Calculated change in volume per atom, maximum atomic spin moment, substitution energy and distance to the site's neighbours of germanium-doped crystals

Calculations with PBEsol in the unnamed plane-wave code provided the change in volume per atom, maximum atomic spin moment, substitution energy and distance to the site's neighbours of 10 germanium-doped crystals, which are presented in the following table.

```
crystal    crystal structure                      defect  change in volume (%)  max. spin moment of an atom (μB)  substitution energy (eV)  mean distance to neighbours (Å)
FeAg2SnS4               Fmm2  Ge-doped, cell of 32 atoms                 -1.67                               3.0                     0.174                            2.302
FeNi3             Cu3Au type  Ge-doped, cell of 32 atoms                  1.04                               2.9                    -0.192                            2.502
AlFeCo2              Heusler  Ge-doped, cell of 32 atoms                  0.19                               2.8                     0.419                            2.424
Fe5SiB2               I4/mcm  Ge-doped, cell of 32 atoms                  0.97                               1.9                     0.996                            2.408
Mn4Al11                  P-1  Ge-doped, cell of 30 atoms                 -0.12                               0.9                     0.161                            2.696
MgSe                wurtzite  Ge-doped, cell of 48 atoms                  0.65                               0.7                     4.838                            2.682
V2O5                    Pmmn  Ge-doped, cell of 28 atoms                 -1.37                               0.6                     5.014                            1.841
Ta2O5                   C2/c  Ge-doped, cell of 28 atoms                 -1.73                               0.3                     6.722                            1.916
ZrZnN2                  P3m1  Ge-doped, cell of 36 atoms                  3.03                               0.2                     3.925                            2.526
MgSiP2                 I-42d  Ge-doped, cell of 40 atoms                  0.94                               0.2                     1.888                            2.360
```

An inverse relation between substitution energy and maximum atomic spin moment is apparent. Crystals whose substitution energy is higher generally have a smaller maximum atomic spin moment, though not in every case. An exception is Ge-doped V2O5. Its substitution energy (5.014 eV) is higher than that of Ge-doped MgSiP2 (1.888 eV), yet its maximum atomic spin moment, 0.6 μB, is larger than the 0.2 μB of Ge-doped MgSiP2. The tendency is also not borne out by Ge-doped AlFeCo2 and Ge-doped Mn4Al11. In this case the crystal with the higher substitution energy, Ge-doped AlFeCo2 at 0.419 eV versus 0.161 eV, has the larger maximum atomic spin moment, 2.8 μB against 0.9 μB. The highest substitution energy in the table belongs to Ge-doped Ta2O5, with 6.722 eV. At the other end of the range lies Ge-doped FeNi3, with -0.192 eV. Defect energies are given for neutral defects, taking the pure elements as the source and sink of exchanged atoms.